Table of surface energy and work function for films with (001) faces that contain germanium

For 16 films with (001) faces that contain germanium, the surface energy and work function given below were calculated with PBE using GPAW.

```
crystal           crystal structure    film  surface energy (J/m²)  work function (eV)
Ge(001)                       Pm-3m  13.5 Å                    0.4                4.37
TiTa2Si4Ge2(001)               C222   6.7 Å                    2.4                4.24
CrGeTe2(001)                   Pnnm   4.1 Å                    0.2                4.27
W2MoSi4Ge2(001)                  C2   6.7 Å                    1.6                4.40
Zr2Si3Ge(001)                  C2/m  22.3 Å                    1.2                4.19
Mn2SiGe(001)                   P2_1  13.8 Å                    1.8                4.26
YGe(001)                       Cmcm  11.9 Å                    1.1                3.22
Co2SiGe(001)                   P2_1   4.5 Å                    1.8                4.59
Ge3Sn4(001)                    C2/m  12.3 Å                    0.3                4.16
TiGe2(001)                     Fddd   4.4 Å                    1.3                3.80
Ni2SiGe(001)                 P2_1/m   5.8 Å                    1.3                4.34
WSiGe(001)                     Cmcm   9.3 Å                    1.9                4.40
MnGaGe(001)                  P4/nmm   5.9 Å                    1.0                4.73
MnGe(001)                     P2_13   7.1 Å                    1.3                4.35
Ta3SiGe5(001)                    C2  20.3 Å                    1.7                4.43
NiPd2RuGe2(001)               P-4m2   6.5 Å                    1.1                4.65
```

Across the table, the work function and the surface energy vary without a recognizable connection.